Listed here are the band gaps of 14 crystals that contain phosphorus, as obtained from r2SCAN calculations run in VASP 6.6.1. Structural relaxation was done beforehand, with LDA. One column, the mean atomic mass, comes from the formula rather than from the calculations.

```
crystal     structure  mean atomic mass (u)  band gap (eV)
TaWMoP3          P3m1                 92.28           0.00
Ba2PCl           R-3m                 85.27           1.23
IrPS           Pmn2_1                 85.08           1.48
Os2P2NCl           Pc                 81.98           0.29
HfMoPC           P3m1                 79.36           0.00
CeOs4P12         Im-3                 74.87           0.35
Ga5SbAs2P2        R3m                 68.22           0.20
Ru2PS            Pmm2                 66.29           0.00
Ga3AsP2          P3m1                 57.67           1.65
ZnCdPF          P-6m2                 56.94           0.00
AlGa3P2N2        Cmm2                 40.76           0.00
KSc3VP4         P-43m                 38.76           0.00
ScAl2GaP4          Pm                 36.57           1.92
AlGaP2O8           C2                 23.89           5.84
```

The 3 crystals that contain aluminium have a mean band gap of 2.59 eV. For the others, the mean is 0.47 eV. The band gap does not follow the mean atomic mass in any clear way here.